Results for crystals of space group F-43m: Fermi velocity and density of states near the Fermi level

Below are calculated values for 7 crystals of space group F-43m. The table gives the Fermi velocity and density of states near the Fermi level, computed with PBE in Elk. Before these calculations, the structures had been relaxed with PBEsol. The mean atomic mass is not a result of the calculations. It follows from the formula.

| crystal | mean Fermi velocity (×10⁵ m/s) | mean atomic mass (u) | DOS within 0.2 eV of the Fermi level (states/eV per atom) |
|---|---|---|---|
| TaRhWMo | 3.2 | 140.9 | 1.2 |
| GaAgPtRu | 3.4 | 118.4 | 0.9 |
| TiInAgPd | 3.1 | 94.2 | 0.6 |
| TiGaAgPd | 3.1 | 83.0 | 0.6 |
| TiAlAgPd | 2.4 | 72.3 | 0.5 |
| Li2GaPt | 8.6 | 69.7 | 0.3 |
| Li2GaIr | 8.2 | 69.0 | 0.3 |

The density of states near the Fermi level and the mean atomic mass tend to rise together. A higher density of states near the Fermi level usually comes with a higher mean atomic mass.